Calculated outward shift of the neighbours and maximum shift of a host atom of silicon vacancies

We list 11 silicon vacancies in the table below. Each row shows the outward shift of the neighbours and maximum shift of a host atom of one crystal. These values were computed with PBEsol in GPAW.

```
crystal    crystal structure                                                                                   defect  mean outward shift of neighbours (Å)  max. shift of a host atom (Å)
SiGe                      Pm                                               Si vacancy (site 3 of 4), cell of 31 atoms                                  −0.5                          2.019
Si3Ge3C                   Cm                                               Si vacancy (site 6 of 6), cell of 27 atoms                                  −0.4                          0.664
Si5Sn3                  Amm2                                               Si vacancy (site 1 of 4), cell of 31 atoms                                  −0.3                          0.549
Si7Ge3                   R3m                                               Si vacancy (site 7 of 7), cell of 29 atoms                                  −0.4                          0.519
HfSiC2                  P3m1                                               Si vacancy (site 2 of 3), cell of 35 atoms                                   0.4                          0.459
Si5C                    P3m1                                               Si vacancy (site 1 of 5), cell of 23 atoms                                  −0.4                          0.447
Si4Ge                    R3m                                               Si vacancy (site 3 of 8), cell of 29 atoms                                  −0.3                          0.355
Si3Ge                   Amm2  Si vacancy (next to 4 Si), +0.75% biaxial strain in the (11-20) plane, cell of 31 atoms                                   0.0                          0.332
Si15Ge                  Amm2                                               Si vacancy (site 6 of 8), cell of 31 atoms                                  −0.2                          0.186
Si3N4                 P6_3/m                                                             Si vacancy, cell of 27 atoms                                   0.1                          0.156
Ba3Al2Si2               Immm                                                             Si vacancy, cell of 34 atoms                                   0.0                          0.090
```

The outward shift of the neighbours ranges from −0.5 Å for the Si vacancy in SiGe to 0.4 Å for the Si vacancy in HfSiC2. Crystals with a larger maximum shift of a host atom mostly have a smaller outward shift of the neighbours. Compare the Si vacancy in HfSiC2 with the Si vacancy in Si15Ge. The maximum shift of a host atom is larger for the Si vacancy in HfSiC2 (0.459 Å against 0.186 Å). The outward shift of the neighbours is larger for the Si vacancy in HfSiC2 (0.4 Å against −0.2 Å). This runs against the tendency.